The following change in volume per atom, distance to the site's neighbours and substitution energy of 8 germanium-doped crystals that contain silicon were calculated with UPET at the PET-MAD-S 1.6 level.

\begin{tabular}{lrrrrr}
\hline
crystal & crystal structure & defect & change in volume (\%) & mean distance to neighbours (Å) & substitution energy (eV) \\
\hline
ZnSiN2 & R3m & Ge-doped, cell of 28 atoms & 1.45 & 1.7601 & 1.991 \\
Si4SnC5 & R3m & Ge-doped, cell of 40 atoms & 0.69 & 1.9830 & 1.271 \\
CoSi2 & fluorite & Ge-doped, cell of 24 atoms & 0.96 & 2.3319 & 0.692 \\
V6SiAs & Pm-3 & Ge-doped, cell of 32 atoms & 0.26 & 2.6442 & 0.654 \\
NiPt3Si4 & Pm & Ge-doped, cell of 32 atoms & 0.56 & 2.5223 & 0.519 \\
Ti3TaSi4 & Pmmm & Ge-doped, cell of 32 atoms & 0.79 & 2.8416 & 0.155 \\
Ti5Si3 & P6\_3/mcm & Ge-doped, cell of 32 atoms & 0.34 & 2.7424 & 0.138 \\
Y5Si3 & P6\_3/mcm & Ge-doped, cell of 32 atoms & 0.15 & 3.2257 & -0.380 \\
\hline
\end{tabular}

Among these crystals, the highest substitution energy belongs to Ge-doped ZnSiN2 and the lowest substitution energy to Ge-doped Y5Si3. Where the substitution energy is higher, the distance to the site's neighbours is mostly smaller. Ge-doped V6SiAs and Ge-doped NiPt3Si4 go against this tendency: Ge-doped V6SiAs has the higher substitution energy (0.654 eV against 0.519 eV), yet its distance to the site's neighbours is larger (2.6442 Å against 2.5223 Å).